Results for crystals of space group Amm2: mean nearest-neighbour distance, bulk modulus and shear modulus

For 6 crystals of space group Amm2, mean nearest-neighbour distance, bulk modulus and shear modulus were calculated with PET-OMat-S in UPET 0.3.1 and are tabulated below. Mean atomic masses come directly from the formulas, not from the calculations.

```
crystal      mean nearest-neighbour distance (Å)  bulk modulus (GPa)  mean atomic mass (u)  shear modulus (GPa)
TaNb4W8Mo                                   2.75              245.77                 151.4                 88.6
MnFeNi9Pt                                   2.49              187.99                  69.5                 87.3
Fe2Co2NiPt                                  2.53              167.17                  80.6                 69.8
TiTaMo4                                     2.72              212.02                 102.1                 62.3
AgAu2PdPt2                                  2.82              162.57                 166.4                 40.8
Al2Ga2Sb3As                                 2.58               49.56                  79.2                 30.7
```

The highest bulk modulus belongs to TaNb4W8Mo (245.77 GPa), the lowest to Al2Ga2Sb3As (49.56 GPa). A higher bulk modulus mostly goes with a higher shear modulus. An exception: TiTaMo4 has the higher bulk modulus (212.02 GPa against 187.99 GPa for MnFeNi9Pt) but a lower shear modulus (62.3 GPa against 87.3 GPa).